## Band gaps in a set of crystals that contain yttrium

This entry holds the band gaps of 15 crystals that contain yttrium, as calculated with PBE0 in VASP. Before these calculations, all structures were relaxed with PBEsol. The mean atomic mass column comes from the formulas, not from the calculations.

```
crystal,band gap (eV),mean atomic mass (u)
Y2O3 (R-3c),6.802,45.2
YSc2InO6 (R3),6.315,39.0
La2LuYO6 (P3m1),5.844,63.8
YScO3 (P6_3/mmc),5.688,36.4
CsRbYTlCl6 (F-43m),5.675,72.4
YAlO3 (P3m1),5.277,32.8
YVO4 (I4_1/amd),5.243,34.0
YCuO2 (R-3m),4.637,46.1
YScAl2N4 (C2/m),2.558,30.5
YScGaN3 (P3m1),2.548,40.9
YSc3AlN5 (Cm),1.981,32.1
YSc4InN6 (P4mm),1.833,39.0
YSc5N6 (P4/mmm),1.534,33.1
YTlTe2 (R-3m),1.443,137.1
Cs6Y2ScAs3Se3 (P-62m),0.949,98.8
```

Across these crystals, the mean atomic mass does not follow the band gap in any obvious way. The mean band gap is 5.687 eV for the 7 crystals that contain oxygen and 2.315 eV for the rest. Of all entries, Y2O3 shows the largest band gap (6.802 eV) and Cs6Y2ScAs3Se3 the smallest (0.949 eV).